Here are 13 sheets that contain sulfur with their mean nearest-neighbour distance and effective hole mass. None of these numbers were measured. They come from PBE calculations run in the unnamed plane-wave code.

| crystal | mean nearest-neighbour distance (Å) | hole mass (mₑ) |
|---|---|---|
| PbSO3 | 1.71 | 4.49 |
| Sc2Sb2Te3SeS2 | 2.71 | 0.64 |
| SiSn3Se4S4 | 2.51 | 0.54 |
| PtSn2Se3S3 | 2.54 | 0.42 |
| SnSeS | 2.65 | 0.37 |
| PtGe2Se3S3 | 2.45 | 0.35 |
| Sn2SeS | 2.66 | 0.34 |
| Ge2SeS | 2.47 | 0.33 |
| Bi2Sb2Te3SeS2 | 2.84 | 0.30 |
| Zr2PtSe3S3 | 2.53 | 0.27 |
| Zr3HfS8 | 2.56 | 0.26 |
| HfS2 | 2.56 | 0.26 |
| Zr3TiS8 | 2.50 | 0.24 |

PbSO3 has the largest effective hole mass in the table, at 4.49 mₑ. Zr3TiS8 has the smallest, at 0.24 mₑ. The mean nearest-neighbour distance and the effective hole mass show no clear link in this table.